The values in this table were calculated, not taken from elsewhere: minimum direct gap and ionisation energy for 15 films with (110) faces, from PBE runs in CP2K 2026.2. Before these runs, the structures had already been relaxed with PBEsol.

```
crystal         crystal structure    film  minimum direct gap (eV)  ionisation energy (eV)
HgS(110)              zinc blende   8.3 Å                      0.8                    5.54
GaInP2(110)                 I-42d   8.0 Å                      1.6                    5.36
ZrSiO4(110)              I4_1/amd   7.0 Å                      4.3                    7.81
AlN(110)              zinc blende   9.3 Å                      2.9                    5.71
ScTaO4(110)                I4_1md   4.8 Å                      4.4                    7.98
SrCaPBr(110)               P4/mmm   9.2 Å                      0.9                    3.35
ZnS(110)              zinc blende  11.4 Å                      2.4                    6.04
YSc3InN5(110)                I4mm   6.9 Å                      0.9                    3.53
Ta2O5(110)                   Cmmm   7.3 Å                      3.5                    6.69
GaAgTe2(110)                I-42d   8.9 Å                      1.4                    4.82
Pb4TeSe2S(110)               P4mm  15.4 Å                      0.4                    4.34
Sc3Al2N5(110)              I4/mmm   6.5 Å                      1.0                    3.66
TiSnSe4(110)                 Imma  10.4 Å                      0.5                    5.68
Mg4ZnO5(110)                 I4/m   4.7 Å                      2.1                    4.64
GeSe2(110)                  I-42d  10.2 Å                      1.4                    5.86
```

Crystals with a higher ionisation energy mostly had a larger minimum direct gap as well. One exception was TiSnSe4(110): its ionisation energy was higher than that of Sc3Al2N5(110) (5.68 eV against 3.66 eV), yet its minimum direct gap was smaller (0.5 eV against 1.0 eV). AlN(110) and TiSnSe4(110) had nearly the same ionisation energy (5.71 eV and 5.68 eV) but clearly different minimum direct gap: 2.9 eV against 0.5 eV. Taking only the 4 crystals that contain oxygen, I got a mean ionisation energy of 6.78 eV. The others gave a mean of 4.90 eV. ScTaO4(110) had the highest ionisation energy in the table (7.98 eV), and SrCaPBr(110) had the lowest ionisation energy (3.35 eV).